**Maximum gap near the Fermi level and maximum atomic spin moment in a set of point defects in crystals that contain scandium**

The table below lists the maximum gap near the Fermi level and maximum atomic spin moment of 12 point defects in crystals that contain scandium, all calculated with PBEsol in GPAW.

<table>
<tr><th>crystal</th><th>crystal structure</th><th>defect</th><th>max. gap near the Fermi level (eV)</th><th>max. spin moment of an atom (μB)</th></tr>
<tr><td>Sc2FeBiO6</td><td>R3</td><td>Co-doped, cell of 40 atoms</td><td>0.553</td><td>3.87</td></tr>
<tr><td>Sc2Si2O7</td><td>C2/m</td><td>Ti-doped, cell of 33 atoms</td><td>3.622</td><td>0.74</td></tr>
<tr><td>Sc2AlInO6</td><td>R3</td><td>In vacancy, cell of 39 atoms</td><td>3.553</td><td>0.32</td></tr>
<tr><td>ScIn2Cu3O6</td><td>C2/m</td><td>In vacancy, cell of 35 atoms</td><td>1.536</td><td>0.25</td></tr>
<tr><td>Sc4ZrHfO10</td><td>Amm2</td><td>Hf interstitial, cell of 33 atoms</td><td>2.513</td><td>0.23</td></tr>
<tr><td>ScAlCu2O4</td><td>P-3m1</td><td>N-doped, cell of 32 atoms</td><td>1.788</td><td>0.17</td></tr>
<tr><td>YSc4In2N7</td><td>Cm</td><td>Sc vacancy (site 4 of 4), cell of 27 atoms</td><td>1.280</td><td>0.10</td></tr>
<tr><td>Y3ScO6</td><td>P3m1</td><td>Cl-doped, cell of 30 atoms</td><td>3.337</td><td>0.09</td></tr>
<tr><td>Y2ScInO6</td><td>R3</td><td>25% Zn</td><td>3.619</td><td>0.08</td></tr>
<tr><td>Sc2Ti2O7</td><td>C2/m</td><td>16.7% Mg</td><td>3.578</td><td>0.08</td></tr>
<tr><td>ScAl2In3N6</td><td>P3m1</td><td>N vacancy (site 6 of 6), cell of 35 atoms</td><td>1.410</td><td>0.05</td></tr>
<tr><td>ScIn3N4</td><td>Pm-3m</td><td>Sc vacancy, cell of 31 atoms</td><td>0.201</td><td>0.05</td></tr>
</table>

The maximum gap near the Fermi level does not follow the maximum atomic spin moment in any obvious direction for this set.